## Lattice parameter b and maximum zone-centre phonon frequency without LO shift of crystals of space group C222 that contain tin

Calculations with PBE in the unnamed code provide the lattice parameter b and maximum zone-centre phonon frequency without LO shift of the 6 crystals of space group C222 that contain tin compiled below.

\begin{tabular}{lrr}
\hline
crystal & b (Å) & max. phonon at Γ, no LO shift (cm⁻¹) \\
\hline
ZnNiSn8 & 11.87 & 157.24 \\
CuAuSn8 & 11.72 & 144.91 \\
NiAuSn8 & 11.64 & 161.48 \\
CoAuSn8 & 11.54 & 182.57 \\
Si2SnO6 & 9.61 & 1137.76 \\
Sn2CO6 & 9.14 & 1058.51 \\
\hline
\end{tabular}

Si2SnO6 has the highest maximum zone-centre phonon frequency without LO shift in the table (1137.76 cm⁻¹), and CuAuSn8 the lowest maximum zone-centre phonon frequency without LO shift (144.91 cm⁻¹). For the majority of entries, a higher maximum zone-centre phonon frequency without LO shift is accompanied by a smaller lattice parameter b. The tendency does not hold for ZnNiSn8 relative to CuAuSn8: with 157.24 cm⁻¹ against 144.91 cm⁻¹, ZnNiSn8 has the higher maximum zone-centre phonon frequency without LO shift, but its lattice parameter b of 11.87 Å is larger than that of CuAuSn8, 11.72 Å.